Computed shear modulus, elastic constant C12 and mean nearest-neighbour distance of crystals of space group P-42m

For 10 crystals of space group P-42m, the shear modulus, elastic constant C12 and mean nearest-neighbour distance were calculated with MACE-MPA-0, using MACE 0.3.16, and are given in the following table. No calculation enters the mean atomic mass, which is given by the formula of each crystal.

```
crystal     shear modulus (GPa)  C12 (GPa)  mean nearest-neighbour distance (Å)  mean atomic mass (u)
ScAl2GaN4                  84.4      142.2                                1.950                    28
AlIn6BN8                   57.6      108.1                                1.922                    52
ScIn6BN8                   48.7       96.3                                1.987                    54
Si6SnC                     26.1       71.2                                2.151                    37
AlGaIn2P4                  38.1       63.1                                2.449                    56
Si6GeSn                    38.4       57.5                                2.423                    45
Si14GeC                    43.2       57.1                                2.245                    30
Si6SnPb                    26.6       47.9                                2.463                    62
CaCdHg6S8                  12.4       42.0                                2.602                   101
AlGaIn2Sb4                 20.7       36.7                                2.736                   102
```

With respect to the elastic constant C12, the extremes are ScAl2GaN4 at 142.2 GPa and AlGaIn2Sb4 at 36.7 GPa. The mean nearest-neighbour distance and the elastic constant C12 tend to move in opposite directions across the table. An exception is AlGaIn2P4 compared with Si14GeC. Although AlGaIn2P4 has the larger mean nearest-neighbour distance, 2.449 Å against 2.245 Å, its elastic constant C12 of 63.1 GPa is higher than the 57.1 GPa of Si14GeC.

The calculations do not show which of these crystals can actually be prepared. Some have been described only theoretically.